For 8 crystals of space group P-6m2 that contain cobalt I ran SCAN calculations in VASP. The table gives the resulting densities of states near the Fermi level. The geometries come from an earlier r2SCAN relaxation. I took the mean atomic mass from the formula, not from the calculations.

| crystal | mean atomic mass (u) | DOS within 0.2 eV of the Fermi level (states/eV per atom) |
|---|---|---|
| TiAl6Co | 33.59 | 0.396 |
| Al6CoNi | 34.94 | 0.318 |
| Ti4AlCoN2 | 38.17 | 0.745 |
| Al6CoAg | 41.09 | 0.489 |
| Al6CoPt | 51.99 | 0.338 |
| TiCo6Mo | 62.18 | 0.750 |
| TaCo6Mo | 78.81 | 0.907 |
| InCo4Bi | 93.26 | 1.182 |

The density of states near the Fermi level ranges from 0.318 states/eV per atom for Al6CoNi to 1.182 states/eV per atom for InCo4Bi. The mean atomic mass and the density of states near the Fermi level tend to rise together in this table. One exception: Al6CoPt has a higher mean atomic mass than Ti4AlCoN2, 51.99 u against 38.17 u, but its density of states near the Fermi level is lower, 0.338 states/eV per atom against 0.745 states/eV per atom.